We run VASP 6.6.1 with r2SCAN on 6 crystals that contain barium and report their calculated band gaps in the table. The structures come from a prior relaxation with PBE. Unlike the other columns, the mean atomic mass depends only on the formula.

| crystal | mean atomic mass (u) | band gap (eV) |
|---|---|---|
| Ba2SrTi3O9 (Amm2) | 43.32 | 2.61 |
| BaSr2Ti3O9 (P-3m1) | 40.01 | 2.16 |
| BaPd2BiSb (Pmm2) | 136.18 | 0.00 |
| BaSrAl8 (C2/m) | 44.08 | 0.00 |
| BaFe2SnO6 (P4/mmm) | 46.37 | 0.00 |
| BaHfO2F2 (R3m) | 64.30 | 5.01 |

A mean atomic mass of 43.32 u for Ba2SrTi3O9 and 44.08 u for BaSrAl8 puts the two close together, but the band gap sets them apart: 2.61 eV against 0.00 eV. Across the table, the mean atomic mass gives no clear guide to the band gap.